**Overview of transverse speed of sound and Young's modulus for crystals of space group I-42m**

For 21 crystals of space group I-42m we calculated the transverse speed of sound and Young's modulus with PBEsol in VASP 6.6.1, and the results are in the table below. The mean atomic mass column is taken from the formula rather than from the calculations.

```
crystal      transverse speed of sound (km/s)  Young's modulus (GPa)  mean atomic mass (u)
ScGaAg2S4                                 1.6                  30.93                  57.3
InCd2CuS4                                 2.1                  58.13                  66.4
Hf4Si3GeS4                                3.4                 244.75                  83.3
AlGaTl2Se4                                1.6                  42.92                 102.7
BeAg2SnS4                                 2.2                  60.47                  59.0
K2AlInTe4                                 1.6                  30.57                  91.3
Ag2HgSnSe4                                1.4                  36.74                 106.4
SrLi2GeS4                                 2.8                  62.80                  37.8
In2CdSiAs4                                2.3                  75.09                  83.7
Tl2HgSiTe4                                1.2                  29.84                 143.5
Hf4SiGe3S4                                3.2                 231.03                  90.7
AlCd2AuTe4                                1.6                  44.67                 119.9
In2CdSnP4                                 2.5                  80.90                  73.1
Na4Mg3ZnAs4                               2.6                  55.04                  44.2
Zn3CdO4                                   2.3                  88.28                  46.6
Zn2AlAgTe4                                1.9                  54.57                  97.0
NbCu3S4                                   1.9                  46.33                  51.5
ZnCu2GeTe4                                2.0                  62.35                  96.9
K6ZnCdH10                                 2.3                  29.76                  23.5
Zn4TeSe2S                                 2.3                  74.56                  72.4
Na4MgZn3As4                               2.4                  60.02                  51.0
```

Of all crystals in the table, Hf4Si3GeS4 has the highest Young's modulus (244.75 GPa) and K6ZnCdH10 the lowest Young's modulus (29.76 GPa). On the whole, the transverse speed of sound and the Young's modulus go up together: a higher transverse speed of sound tends to come with a higher Young's modulus. The trend breaks for K6ZnCdH10 and AlCd2AuTe4. K6ZnCdH10 has a transverse speed of sound of 2.3 km/s and AlCd2AuTe4 one of 1.6 km/s, yet the Young's modulus is 29.76 GPa for K6ZnCdH10 and 44.67 GPa for AlCd2AuTe4, so lower for K6ZnCdH10. The same happens with Na4Mg3ZnAs4 and In2CdSiAs4. Of the two, Na4Mg3ZnAs4 has the higher transverse speed of sound (2.6 km/s vs. 2.3 km/s), while its Young's modulus (55.04 GPa) is lower than that of In2CdSiAs4 (75.09 GPa). The mean Young's modulus is 150.23 GPa for the 4 crystals that contain germanium and 52.87 GPa for all other crystals in the table.